# Crystals with the fluorite structure: formation energy and band gap

For 7 crystals with the fluorite structure, we calculated the formation energy and band gap with PBE+D3, running CP2K. Here is what came out.

| crystal | formation energy (eV/atom) | band gap (eV) |
|---|---|---|
| SrF2 | -3.96 | 6.80 |
| CaF2 | -3.96 | 7.16 |
| BaF2 | -3.92 | 6.71 |
| CaCl2 | -2.55 | 4.85 |
| CaBr2 | -2.27 | 3.88 |
| ZnF2 | -2.17 | 3.30 |
| CaH2 | -0.48 | 0.00 |

As a rough rule here, the larger the band gap, the lower the formation energy. The 4 crystals that contain fluorine have a mean formation energy of -3.50 eV/atom, compared with -1.77 eV/atom for the rest.